# Films with (010) faces: ionisation energy and electron affinity

The following table covers 14 films with (010) faces and gives their ionisation energy and electron affinity as calculated with PBEsol in GPAW 26.7.0. The crystal structures come from an earlier relaxation with PBE.

| crystal | crystal structure | film | ionisation energy (eV) | electron affinity (eV) |
|---|---|---|---|---|
| GeO2(010) | Pbcn | 8.1 Å | 7.77 | 6.519 |
| TiGeO4(010) | Cmmm | 6.5 Å | 7.88 | 6.243 |
| SiGeO4(010) | P2_1/c | 4.4 Å | 8.50 | 5.527 |
| ZnCd3O4(010) | C2/m | 4.9 Å | 5.01 | 4.958 |
| Nb2AsP(010) | Imm2 | 3.4 Å | 4.94 | 4.863 |
| Ta2AsP(010) | Imm2 | 3.4 Å | 4.88 | 4.825 |
| TaNbAsP(010) | Imm2 | 3.4 Å | 4.92 | 4.804 |
| Al2AsP(010) | Cm | 11.9 Å | 5.52 | 4.468 |
| CuSbSe2(010) | Pnma | 4.0 Å | 4.56 | 4.300 |
| GeSn(010) | Imm2 | 13.1 Å, H-capped | 4.23 | 4.085 |
| BeCd2Se2S(010) | Imm2 | 6.1 Å | 5.29 | 3.927 |
| AlBN2(010) | Cm | 4.0 Å | 4.81 | 3.699 |
| Sr2Si(010) | Pnma | 10.3 Å | 2.62 | 2.513 |
| RbAlO2(010) | Pna2_1 | 11.9 Å | 4.43 | 1.818 |

A larger electron affinity usually goes with a higher ionisation energy in this set. Compare Ta2AsP(010) and BeCd2Se2S(010). The electron affinity of Ta2AsP(010) is larger, 4.825 eV against 3.927 eV, yet its ionisation energy of 4.88 eV is lower than the 5.29 eV of BeCd2Se2S(010). Averaged over the 4 crystals that contain germanium, the ionisation energy is 7.09 eV. The other crystals average 4.70 eV.